Using GPAW at the HSE06@PBE level, we obtain the ionisation energy, minimum direct gap and electron affinity of 14 sheets that contain sulfur, listed in the table. The structures come from a prior relaxation with r2SCAN.

| crystal | ionisation energy (eV) | minimum direct gap (eV) | electron affinity (eV) |
|---|---|---|---|
| Tl2S | 5.0 | 2.11 | 3.1 |
| NbS2Cl2 | 6.0 | 2.64 | 3.4 |
| NbS2Br2 | 6.0 | 2.56 | 3.4 |
| NbS2I2 | 5.8 | 2.43 | 3.5 |
| W2SeS3 | 5.7 | 2.23 | 3.5 |
| Al4Se3S | 6.3 | 2.90 | 3.6 |
| PdS2 | 6.3 | 2.60 | 4.2 |
| Zr3TeSeS4 | 6.3 | 2.18 | 4.7 |
| ZrS2 | 7.0 | 2.90 | 4.8 |
| Zr2SeS3 | 6.6 | 1.91 | 4.8 |
| ZrHfS4 | 7.0 | 2.25 | 4.8 |
| Sn2Se3S | 6.6 | 1.63 | 5.1 |
| HfSn3S8 | 7.2 | 2.16 | 5.5 |
| ZrSn3S8 | 7.2 | 2.16 | 5.5 |

The electron affinity and the ionisation energy tend to move together: where the electron affinity is larger, the ionisation energy is usually higher too. W2SeS3 departs from this tendency. Its electron affinity is larger than that of NbS2Cl2 (3.5 eV against 3.4 eV), but its ionisation energy is lower (5.7 eV against 6.0 eV). Sn2Se3S and ZrS2 also depart from the tendency. Sn2Se3S has the larger electron affinity of the two, at 5.1 eV against 4.8 eV, yet its ionisation energy of 6.6 eV is lower than the 7.0 eV of ZrS2. For the 3 crystals that contain tin, the mean electron affinity is 5.4 eV, compared with 4.0 eV for the rest.